Surface energy and mean nearest-neighbour distance for a set of films that contain oxygen

The following table gathers calculated surface energy and mean nearest-neighbour distance for 12 films that contain oxygen. The calculations were performed in MACE 0.3.16 at the MACE-MPA-0+D3(BJ) level.

\begin{tabular}{lrrrr}
\hline
crystal & crystal structure & film & surface energy (J/m²) & mean nearest-neighbour distance (Å) \\
\hline
SiO2(001) & P4\_32\_12 & 8.6 Å & 2.097 & 1.5987 \\
CaMgO4(001) & P2\_1/c & 7.8 Å & 0.888 & 1.7377 \\
ZrSiO4(110) & I4\_1/amd & 4.7 Å & 1.456 & 1.7387 \\
TiGe2O6(001) & C2 & 11.7 Å & 0.675 & 1.7638 \\
CdSeO4(100) & Pmn2\_1 & 13.1 Å & 0.564 & 1.7680 \\
MgSiO3(100) & C2/m & 5.2 Å & 1.174 & 1.7759 \\
Na2Be2O3(001) & P2\_1/c & 7.4 Å & 1.065 & 1.7790 \\
Ga2O3(100) & C2/m & 6.0 Å & 0.668 & 1.8781 \\
AlInO3(10-10) & P6\_3/mmc & 11.3 Å & 1.256 & 1.9202 \\
YTaO4(001) & P2\_1/c & 7.5 Å & 1.310 & 1.9656 \\
SnO2(100) & P4\_2/mnm & 9.5 Å & 1.479 & 2.0518 \\
K2HgO2(100) & I4/mmm & 5.8 Å & 0.630 & 2.2036 \\
\hline
\end{tabular}

No evident connection between the mean nearest-neighbour distance and the surface energy emerges from these values. The surface energy ranges from 0.564 J/m² for CdSeO4(100) to 2.097 J/m² for SiO2(001).